# Values of maximum zone-centre phonon frequency without LO shift, electronic permittivity and minimum optical phonon frequency in crystals of space group Pmn2_1

All values in the table were calculated with PBEsol using the unnamed plane-wave code. They cover the maximum zone-centre phonon frequency without LO shift, electronic permittivity and minimum optical phonon frequency of 8 crystals of space group Pmn2_1.

```
crystal	max. phonon at Γ, no LO shift (cm⁻¹)	electronic relative permittivity	min. optical phonon at Γ (cm⁻¹)
CsRbPb2I6	117	5.1	16.81
CsRbPb2Br6	148	4.1	18.66
CsRbPb2Cl6	220	3.5	21.14
LuHO2	2658	3.8	82.56
Li3TaO4	833	3.2	88.20
ScInN2	618	7.0	97.35
InHO2	2098	4.3	100.76
Li3PO4	1031	2.6	156.87
```

Of all entries, the minimum optical phonon frequency is highest for Li3PO4, at 156.87 cm⁻¹, and lowest for CsRbPb2I6, at 16.81 cm⁻¹. The minimum optical phonon frequency follows the maximum zone-centre phonon frequency without LO shift in most cases: a higher maximum zone-centre phonon frequency without LO shift, a higher minimum optical phonon frequency. LuHO2 and ScInN2 do not follow this: LuHO2 has the higher maximum zone-centre phonon frequency without LO shift (2658 cm⁻¹ against 618 cm⁻¹), but its minimum optical phonon frequency is lower (82.56 cm⁻¹ against 97.35 cm⁻¹). Of the entries, 3 contain lead. Their mean minimum optical phonon frequency is 18.87 cm⁻¹, compared with 105.15 cm⁻¹ for the remainder. CsRbPb2Cl6 21.14 cm⁻¹, CsRbPb2Br6 18.66 cm⁻¹, CsRbPb2I6 16.81 cm⁻¹: with one element moving down its group, the minimum optical phonon frequency drops at every step.